Table of basal-plane Drude plasma energy and volume per atom for crystals that contain silicon

Ran 14 crystals that contain silicon in the unnamed code with r2SCAN. The table lists the resulting basal-plane Drude plasma energy and volume per atom.

| crystal | structure | basal-plane Drude plasma energy (eV) | volume per atom (Å³) |
|---|---|---|---|
| LaSi2 | I4_1/amd | 5.037 | 21.84 |
| ZrTaSi | P4/nmm | 4.777 | 18.14 |
| AlAgSi | P4/nmm | 4.959 | 17.56 |
| Ta2Si | CdI2 type | 4.449 | 17.51 |
| YRh2Si2 | I4/mmm | 3.659 | 16.25 |
| CaCu2Si2 | I4/mmm | 5.548 | 16.04 |
| Pt2Si3 | P-3m1 | 7.646 | 15.99 |
| NbRu3Si2 | P4/mmm | 6.790 | 13.44 |
| HfNi2Si2 | I4/mmm | 4.776 | 13.34 |
| Ru3WSi2 | P4/mmm | 6.589 | 13.08 |
| CoNiSi4 | P4/mmm | 5.958 | 12.65 |
| NbSiC2 | P3m1 | 3.775 | 12.25 |
| TaSi2C3 | P3m1 | 2.603 | 11.63 |
| CoNiSi2 | P4/mmm | 5.479 | 10.58 |

The basal-plane Drude plasma energy of Pt2Si3 is the highest here, 7.646 eV. That of TaSi2C3 is the lowest, 2.603 eV. Volume per atom and basal-plane Drude plasma energy do not follow each other here in any clear way. Split the table. The 3 crystals that contain tantalum have a mean basal-plane Drude plasma energy of 3.943 eV. The remaining ones have 5.474 eV.